Computed elastic constant C33, density, Young's modulus and Debye temperature of crystals of space group P4/mmm

Below you will find elastic constant C33, density, Young's modulus and Debye temperature of 13 crystals of space group P4/mmm. The numbers come from SevenNet-0 calculations run in SevenNet.

```
crystal    C33 (GPa)  density (g/cm³)  Young's modulus (GPa)  elastic Debye temperature (K)
BeNiPt2       245.71             14.9                 141.80                         265.73
Ca2VFeO6      250.53              4.1                 185.49                         617.29
W3MoO12       570.63              6.1                 287.15                         587.06
NaInSe         36.96              3.6                  16.17                         137.94
ZrTiPb2O6     281.28              7.8                 194.26                         427.89
LaLuGa2O6     304.54              7.9                 128.71                         360.72
CoCu6Ag       144.61              9.1                  95.38                         282.77
Fe3CoNi2      187.61              8.4                 137.19                         367.34
Al2RhIr       251.69             10.6                 114.94                         276.60
MnCo6Pt       201.98             10.8                 145.93                         330.54
BaCaHf2O6     319.79              7.3                 226.38                         476.35
FePt          319.13             14.8                 157.10                         274.37
Al2NiRh       219.43              6.9                  97.12                         320.91
```

The elastic constant C33 is highest for W3MoO12, at 570.63 GPa, and lowest for NaInSe, at 36.96 GPa. Sorting by elastic constant C33 mostly sorts by Young's modulus as well: crystals with a higher elastic constant C33 generally show a higher Young's modulus. Al2RhIr and MnCo6Pt are a case where it does not hold. Al2RhIr has 251.69 GPa for elastic constant C33 and MnCo6Pt has 201.98 GPa, yet the Young's modulus of Al2RhIr is lower, at 114.94 GPa against 145.93 GPa.